All values in the table were calculated with HSE06 using the unnamed plane-wave code. They cover the band gap and ionisation energy of 7 films with (110) faces. The crystal structures had been relaxed beforehand with r2SCAN.

<table>
<tr><th>crystal</th><th>crystal structure</th><th>film</th><th>band gap (eV)</th><th>ionisation energy (eV)</th></tr>
<tr><td>Ba2FeBiO6(110)</td><td>Fm-3m</td><td>8.7 Å</td><td>1.8</td><td>5.8</td></tr>
<tr><td>TaCrO4(110)</td><td>I4_1md</td><td>7.0 Å</td><td>3.6</td><td>8.1</td></tr>
<tr><td>BiAsSe(110)</td><td>Pnma</td><td>5.2 Å</td><td>1.5</td><td>4.6</td></tr>
<tr><td>Mg2Ge(110)</td><td>antifluorite</td><td>6.7 Å</td><td>0.2</td><td>4.2</td></tr>
<tr><td>AlN(110)</td><td>zinc blende</td><td>13.9 Å</td><td>4.0</td><td>6.3</td></tr>
<tr><td>LaNiBi(110)</td><td>half-Heusler</td><td>7.0 Å</td><td>0.3</td><td>3.6</td></tr>
<tr><td>LuVO4(110)</td><td>I4_1/amd</td><td>10.0 Å</td><td>4.2</td><td>8.7</td></tr>
</table>

Across the table, band gap and ionisation energy largely rise together. AlN(110) has a larger band gap than TaCrO4(110), 4.0 eV against 3.6 eV, but a lower ionisation energy, 6.3 eV against 8.1 eV. This runs against the trend.